Calculations with mBJ in VASP give the effective hole mass, effective electron mass and band gap of 7 crystals that contain sodium, collected in the table below. These values rest on structures that had already been relaxed with a different method, PBE. No calculation was needed for the mean atomic mass, which the formula determines.

| crystal | structure | hole mass (mₑ) | electron mass (mₑ) | band gap (eV) | mean atomic mass (u) |
|---|---|---|---|---|---|
| NaLiNb2O6 | R3 | 4.000 | 1.78 | 3.925 | 31.2 |
| Na2AlInSi4O12 | C2 | 3.362 | 0.54 | 6.362 | 24.6 |
| NaLiSe2 | P6_3/mmc | 0.881 | 0.41 | 1.154 | 47.0 |
| Na3IO | Pm-3m | 2.598 | 0.40 | 3.793 | 42.4 |
| Na2CaIN | P4/mmm | 0.793 | 0.32 | 1.354 | 45.4 |
| NaLiTe2 | P6_3/mmc | 0.579 | 0.28 | 0.491 | 71.3 |
| NaLaPb2O6 | I-42m | 0.797 | 0.25 | 0.516 | 67.2 |

Put the crystals in order of mean atomic mass, and they turn out to be in reverse order of band gap, all of them. Na2AlInSi4O12 tops the list for band gap with 6.362 eV, while NaLiTe2 comes last with 0.491 eV. On average, the band gap comes to 3.649 eV for the 4 crystals that contain oxygen, and to 1.000 eV for the rest.